# Comparing crystals that contain mercury by Poisson's ratio, c-axis lattice thermal conductivity at 300 K and elastic constant C13

Each of the 8 crystals that contain mercury in this table comes with its Poisson's ratio, c-axis lattice thermal conductivity at 300 K and elastic constant C13, as calculated with PET-MAD-S 1.6 in UPET.

| crystal | structure | Poisson's ratio | c-axis lattice thermal conductivity at 300 K (W/(m K)) | C13 (GPa) |
|---|---|---|---|---|
| Zn3Hg3Se2S4 | P3m1 | 0.35 | 0.6 | 41 |
| ZnHgS2 | P3m1 | 0.35 | 1.0 | 45 |
| ZnHgSeS | R3m | 0.34 | 1.1 | 39 |
| MgHgSe2 | P-4m2 | 0.35 | 1.1 | 40 |
| Al2HgTe4 | I-4 | 0.26 | 1.9 | 25 |
| HgAl2Se4 | I-4 | 0.26 | 2.0 | 31 |
| Al2HgS4 | I-4 | 0.27 | 2.8 | 36 |
| BeHgS2 | P3m1 | 0.31 | 3.3 | 45 |

Look down the table and a trend appears: crystals whose Poisson's ratio is higher usually have a c-axis lattice thermal conductivity at 300 K that is lower. BeHgS2 and Al2HgTe4 go against this trend. BeHgS2 has the higher Poisson's ratio (0.31 against 0.26), yet its c-axis lattice thermal conductivity at 300 K is higher, at 3.3 W/(m K) against 1.9 W/(m K).